# Films with (111) faces: calculated mean nearest-neighbour distance, work function and surface energy

The following table gives mean nearest-neighbour distance, work function and surface energy for 10 films with (111) faces. The values were obtained with r2SCAN, as implemented in the unnamed code.

```
crystal     crystal structure    film  mean nearest-neighbour distance (Å)  work function (eV)  surface energy (J/m²)
CeAl3(111)         Cu3Au type   5.0 Å                                 2.86                 3.2                   1.24
LaPd3(111)         Cu3Au type   4.9 Å                                 2.83                 3.3                   1.12
ThTl3(111)         Cu3Au type   5.5 Å                                 3.12                 3.5                   0.81
Sn(111)                   fcc   8.4 Å                                 3.16                 3.6                   0.27
TiGa3(111)         Cu3Au type   4.5 Å                                 2.68                 4.3                   0.93
Al2Au(111)       antifluorite   6.9 Å                                 2.56                 4.4                   1.19
NiSi2(111)           fluorite  15.6 Å                                 2.31                 4.7                   1.13
InPt3(111)         Cu3Au type  11.5 Å                                 2.80                 4.9                   1.44
CoSi2(111)           fluorite  18.6 Å                                 2.29                 5.3                   1.71
VIr3(111)          Cu3Au type  11.0 Å                                 2.60                 5.4                   2.75
```

The work function and the mean nearest-neighbour distance tend to run in opposite directions: a larger work function usually comes with a smaller mean nearest-neighbour distance. The tendency fails for Sn(111) and CeAl3(111). Although Sn(111) has the larger work function, 3.6 eV against 3.2 eV, its mean nearest-neighbour distance of 3.16 Å is larger than the 2.86 Å of CeAl3(111). The same holds for InPt3(111) relative to Al2Au(111): the work function is larger for InPt3(111) (4.9 eV vs. 4.4 eV), whereas the mean nearest-neighbour distance is larger (2.80 Å vs. 2.56 Å).